For 10 crystals of space group Pmm2, the effective electron mass, density and volume per atom were calculated with vdW-DF-cx. The program used was SIESTA. The table below shows the results.

```
crystal    electron mass (mₑ)  density (g/cm³)  volume per atom (Å³)
Al3B5N8                   0.9              2.6                 9.834
Hf2SiSnO8                 1.1              3.3                26.394
Ca3ZnO4                   0.4              3.4                15.114
TiZnCl2O2                 1.0              3.6                16.816
TiCdCl2O2                 1.0              4.0                18.250
Zn4TeSe2S                 0.1              5.2                23.140
TiHgCl2O2                 0.8              5.3                18.509
BaSrTi2O6                 0.6              5.6                12.349
CdHgPBr                   0.1              6.0                29.315
TaPb2SbO6                 0.5              8.4                16.128
```

For these crystals, the density and the volume per atom are not related in any obvious way. Mean atomic mass in u, divided by volume per atom in Å³, and multiplied by 1.6605, gives the density in g/cm³. This is all that density depends on. The volume per atom is largest for CdHgPBr, at 29.315 Å³, and smallest for Al3B5N8, at 9.834 Å³.